### Table of net spin moment per atom and density of states near the Fermi level for films that contain cobalt

Below are 7 films that contain cobalt with their net spin moment per atom and density of states near the Fermi level. The values come from rSCAN calculations in GPAW. The geometries used here come from relaxations with PBEsol.

```
crystal       crystal structure                    film  net moment per atom (μB)  DOS within 0.2 eV of the Fermi level (states/eV per atom)
MnCo3(001)                    –  8 Å, Mn at the surface                     2.226                                                       1.00
Fe2CoPt(110)               Pmmm                   4.2 Å                     2.122                                                       0.77
FeCo3(001)                    –  8 Å, Fe at the surface                     2.029                                                       0.77
MnGaCo2(110)            Heusler                   4.0 Å                     1.647                                                       0.89
Co3Cu(001)                    –  8 Å, Cu at the surface                     1.359                                                       0.87
BeCo(110)             CsCl type                   7.3 Å                     0.458                                                       0.75
Co3Se4(001)                C2/m                  10.6 Å                     0.408                                                       0.56
```

On the whole, the density of states near the Fermi level is higher where the net spin moment per atom is larger. Fe2CoPt(110) and MnGaCo2(110) go against this: Fe2CoPt(110) has the larger net spin moment per atom (2.122 μB against 1.647 μB), yet its density of states near the Fermi level is lower (0.77 states/eV per atom against 0.89 states/eV per atom). MnCo3(001) has the largest net spin moment per atom in the table (2.226 μB) and Co3Se4(001) the smallest (0.408 μB).